## Minimum direct gaps of crystals that contain caesium

Below you will find 14 crystals that contain caesium, together with their minimum direct gaps. These numbers were calculated using GPAW and r2SCAN. A separate method, PBE, was used to relax the crystal structures before these calculations were run. The mean atomic mass in the table is not a result of the calculations. It follows directly from the chemical formula.

```
crystal              structure  mean atomic mass (u)  minimum direct gap (eV)
Cs2Au2I3Cl3               Fmm2                   115                    0.678
CsRbHf2Cu2N4             I-42m                    76                    0.979
CsLuS2                    R-3m                    93                    3.170
Cs2Zn3TeN2              P6/mmm                    77                    0.700
CsReO4                I4_1/amd                    64                    4.490
Cs2InAgBr6               Fm-3m                    97                    0.705
Cs2LiLaCl6               Fm-3m                    62                    5.230
Cs4SnS4                  P-43m                    87                    2.633
CsMgCl3               P6_3/mmc                    53                    5.902
CsReSe4               I4_1/amd                   106                    0.809
CsH                  CsCl type                    67                    3.164
CsNaF2                    R-3m                    48                    6.251
CsPbCl3       cubic perovskite                    89                    2.520
CsKAu2                  P4/mmm                   141                    1.678
```

The largest minimum direct gap in this table is that of CsNaF2, 6.251 eV, while the smallest is that of Cs2Au2I3Cl3, 0.678 eV. There is a tendency here: the higher the mean atomic mass, the smaller the minimum direct gap. It does not hold for every pair. Compared with CsRbHf2Cu2N4, CsLuS2 has the higher mean atomic mass (93 u against 76 u), yet its minimum direct gap of 3.170 eV is larger than the 0.979 eV of CsRbHf2Cu2N4.

Whether every one of these crystals can be made is not something these calculations reveal, and some exist only on paper.